## Computed distance to the site's neighbours and change in volume per atom for a set of point defects in crystals that contain phosphorus

The distance to the site's neighbours and change in volume per atom given here for 11 point defects in crystals that contain phosphorus were obtained by calculation, with r2SCAN as the method and VASP 6.6.1 as the code.

| crystal | crystal structure | defect | mean distance to neighbours (Å) | change in volume (%) |
|---|---|---|---|---|
| HgP2 | P6_3/mmc | 25% Ag | 3.046 | −7.84 |
| Al4As3P | Pmm2 | 25% Pb | 2.802 | 10.13 |
| In5As2P3 | Imm2 | Pb-doped, cell of 30 atoms | 2.748 | 1.68 |
| Al2In4Sb3P3 | P3m1 | Si-doped, cell of 36 atoms | 2.636 | 0.13 |
| AlGaIn2P4 | P-4m2 | 25% Sn | 2.566 | 0.93 |
| Li4HgP2 | R-3m | Zn-doped, cell of 28 atoms | 2.555 | −2.04 |
| Al3In3P2N4 | P3m1 | 11.1% Ge | 2.497 | 1.38 |
| Ag3PS4 | Pmn2_1 | Te-doped, cell of 32 atoms | 2.449 | 1.75 |
| Ga6AsP2N3 | P3m1 | 5.56% Mg | 2.383 | 0.15 |
| ZnSnP2 | I-42d | Mo-doped, cell of 40 atoms | 2.375 | −0.92 |
| BPS4 | I-4 | Si-doped, cell of 30 atoms | 2.125 | 2.79 |

In this table, change in volume per atom and distance to the site's neighbours show no clear relation to each other.